Distance to the site's neighbours, substitution energy, gap between filled and empty levels and change in volume per atom of point defects in crystals that contain fluorine

In this exercise we look at 7 point defects in crystals that contain fluorine. Their distance to the site's neighbours, substitution energy, gap between filled and empty levels and change in volume per atom were calculated with PBEsol, using GPAW 26.7.0, and are listed in the table.

<table>
<tr><th>crystal</th><th>crystal structure</th><th>defect</th><th>mean distance to neighbours (Å)</th><th>substitution energy (eV)</th><th>gap between filled and empty levels (eV)</th><th>change in volume (%)</th></tr>
<tr><td>InCuF4</td><td>C2/m</td><td>Ge-doped, cell of 30 atoms</td><td>2.22</td><td>0.65</td><td>0.00</td><td>-2.93</td></tr>
<tr><td>CsCdF3</td><td>cubic perovskite</td><td>Ag-doped, cell of 35 atoms</td><td>2.24</td><td>3.43</td><td>0.00</td><td>-0.29</td></tr>
<tr><td>Cs2SiF6</td><td>Fm-3m</td><td>Ga-doped, cell of 36 atoms</td><td>1.92</td><td>6.67</td><td>0.00</td><td>0.69</td></tr>
<tr><td>AlF3</td><td>R-3c</td><td>Si-doped, cell of 32 atoms</td><td>1.89</td><td>5.65</td><td>0.12</td><td>0.76</td></tr>
<tr><td>PbF2</td><td>fluorite</td><td>Ba-doped, cell of 24 atoms</td><td>2.63</td><td>-4.58</td><td>4.46</td><td>1.75</td></tr>
<tr><td>Mg4H7F</td><td>Amm2</td><td>Ag-doped, cell of 24 atoms</td><td>1.93</td><td>3.45</td><td>0.10</td><td>2.78</td></tr>
<tr><td>CaCrF4</td><td>I4/mcm</td><td>Cl-doped, cell of 24 atoms</td><td>2.25</td><td>2.66</td><td>1.22</td><td>4.85</td></tr>
</table>

On the whole, the change in volume per atom is larger where the gap between filled and empty levels is larger. Si-doped AlF3 goes against this tendency. Its gap between filled and empty levels is larger than that of Ag-doped Mg4H7F (0.12 eV against 0.10 eV), yet its change in volume per atom, 0.76 %, is smaller than the 2.78 % of Ag-doped Mg4H7F.

All defects here are neutral. Their energies refer to atoms exchanged with the pure elements.